Below are density and lattice parameter a of 6 crystals of space group Pc. They come from PET-OMat-S+D3(BJ) calculations run in UPET. The formula of each crystal fixes its mean atomic mass. The calculations play no part in it.

\begin{tabular}{lrrr}
\hline
crystal & density (g/cm³) & mean atomic mass (u) & a (Å) \\
\hline
AlGaIn2N4 & 6.0 & 48 & 5.74 \\
TaNbP2 & 9.0 & 84 & 4.70 \\
Zn2GeSnN4 & 6.3 & 47 & 5.36 \\
MgZn3O4 & 4.9 & 36 & 6.16 \\
Zn2SiGeP4 & 3.8 & 44 & 6.23 \\
Nb2AsP & 7.4 & 73 & 4.79 \\
\hline
\end{tabular}

The lattice parameter a ranges from 4.70 Å for TaNbP2 to 6.23 Å for Zn2SiGeP4. The lattice parameter a and the density put the crystals in opposite orders. There is no exception. For the 3 crystals that contain zinc, the mean lattice parameter a is 5.92 Å. For the rest it is 5.08 Å.